**Crystals that contain carbon and their elastic constant C33 and volume per atom**

The table lists the elastic constant C33 and volume per atom of 18 crystals that contain carbon. All values were calculated with LDA in SIESTA 5.4.2.

```
crystal  structure  C33 (GPa)  volume per atom (Å³)
TaNbC2      P4/mmm        850                 10.83
ZrTaC2      P4/mmm        680                 11.53
HfTiC2      P4/mmm        584                 10.97
Zr2CN       P4/mmm        577                 12.10
SiC           R-3m        514                 10.82
ZrMoCN         R3m        493                 10.94
Zr2PC       P4/mmm        461                 15.20
MoSiC2       P-4m2        364                 11.55
Zr3CN          R3c        362                 14.36
Sc2CN         R-3m        337                 11.53
CO2          I-42d        322                  7.37
CaCN2         R-3m        229                 13.82
GePbC2       P-4m2        221                 14.74
Ga2CS         P3m1        179                 15.62
CuTeCN      P6_3mc        166                 22.54
Ge2Sn3C      I-4m2        106                 23.73
Ge2Pb3C      I-4m2         71                 26.70
GePbC2       P-6m2         31                 17.35
```

There is an inverse trend between the elastic constant C33 and the volume per atom. Crystals with a higher elastic constant C33 mostly show a smaller volume per atom. An exception is Zr2CN. Its elastic constant C33 of 577 GPa is higher than the 322 GPa of CO2. Its volume per atom of 12.10 Å³ is larger than the 7.37 Å³ of CO2.

Measured volumes are usually slightly larger than those from LDA. Densities from LDA are thus slightly too high.